Listed here are the density and volume per atom of 7 crystals of space group P1 that contain arsenic, as obtained from PBEsol calculations run in VASP 6.6.1. Mind that the mean atomic mass is not calculated here. It is fixed by the chemical formula.

```
crystal     density (g/cm³)  volume per atom (Å³)  mean atomic mass (u)
ScAl2As3               4.82                  18.6                 53.95
As2Se                  5.79                  21.9                 76.27
AlGaInBAs4             5.02                  21.6                 65.25
GaInAs2                5.44                  25.5                 83.60
Ga2AsN                 5.83                  16.3                 57.09
Ga7ReAs8               5.85                  22.6                 79.60
In2SbAs                5.63                  31.4                106.58
```

The volume per atom ranges from 16.3 Å³ for Ga2AsN to 31.4 Å³ for In2SbAs. There is a tendency for the mean atomic mass to be higher when the volume per atom is larger. The tendency does not hold for ScAl2As3 and Ga2AsN. With 18.6 Å³ against 16.3 Å³, ScAl2As3 has the larger volume per atom, but with 53.95 u against 57.09 u, its mean atomic mass is lower. Averaged over the 3 crystals that contain indium, the volume per atom is 26.2 Å³. The remaining crystals give a mean of 19.9 Å³.